I run vdW-DF-cx calculations in SIESTA 5.4.2 for 6 crystals of space group P3m1 that contain germanium, and the table shows the resulting density of states near the Fermi level and lattice parameter a. The mean atomic mass is taken from the formula, not from the calculations.

```
crystal      DOS within 0.2 eV of the Fermi level (states/eV per atom)   a (Å)  mean atomic mass (u)
ScInGeS                                                           0.23  4.4111                    66
Mo3Ge2Sn2C3                                                       0.52  3.3431                    71
TiNbGe                                                            0.76  3.0451                    71
Ge3Sn                                                             0.07  4.2099                    84
TaWGe                                                             0.54  3.1745                   146
GePb4C                                                            0.42  3.6171                   152
```

The density of states near the Fermi level and the lattice parameter a mostly run against each other. A higher density of states near the Fermi level usually comes with a smaller lattice parameter a. Compare ScInGeS with Ge3Sn. The density of states near the Fermi level is 0.23 states/eV per atom for ScInGeS and 0.07 states/eV per atom for Ge3Sn. The lattice parameter a is 4.4111 Å and 4.2099 Å. So ScInGeS has the higher density of states near the Fermi level and yet the larger lattice parameter a. TiNbGe has the smallest lattice parameter a, 3.0451 Å, and ScInGeS the largest, 4.4111 Å.